# Electron affinity, ionisation energy and minimum direct gap for a set of films that contain oxygen

The data set covers 9 films that contain oxygen. For each of them it gives the electron affinity, ionisation energy and minimum direct gap, calculated with rev-vdW-DF2 using CP2K. For the crystal structures, a prior relaxation with PBE was used.

| crystal | crystal structure | film | electron affinity (eV) | ionisation energy (eV) | minimum direct gap (eV) |
|---|---|---|---|---|---|
| BaAgO2(001) | Cmcm | 8.7 Å | 3.5 | 4.4 | 0.883 |
| Sr2ZrSnO6(100) | P4/mbm | 8.7 Å | 4.1 | 6.2 | 2.019 |
| ZrHfSeO3(010) | – | 10 Å, Se at the surface | 4.8 | 6.7 | 2.175 |
| ZrHfSO3(010) | – | 10 Å, S at the surface | 4.9 | 7.2 | 2.381 |
| MgTi2O5(001) | Cmcm | 10.1 Å | 4.3 | 6.4 | 2.506 |
| ZrHfO4(010) | – | 10 Å, O at the surface | 4.0 | 7.3 | 3.379 |
| LiNbO3(10-11) | R-3 | 17.3 Å | 4.0 | 7.7 | 3.688 |
| LaNbO4(001) | I4_1/a | 5.9 Å | 2.8 | 7.0 | 4.177 |
| Al2O3(100) | C2/m | 17.4 Å | 2.7 | 7.0 | 4.504 |

Crystals with a higher ionisation energy mostly have a larger minimum direct gap as well, though the rule does not hold for every pair. For ZrHfO4(010) and Al2O3(100) the tendency is reversed: ionisation energy 7.3 eV against 7.0 eV, minimum direct gap 3.379 eV against 4.504 eV, so ZrHfO4(010) has the higher ionisation energy but the smaller minimum direct gap. The largest minimum direct gap in the table belongs to Al2O3(100), at 4.504 eV, and the smallest to BaAgO2(001), at 0.883 eV.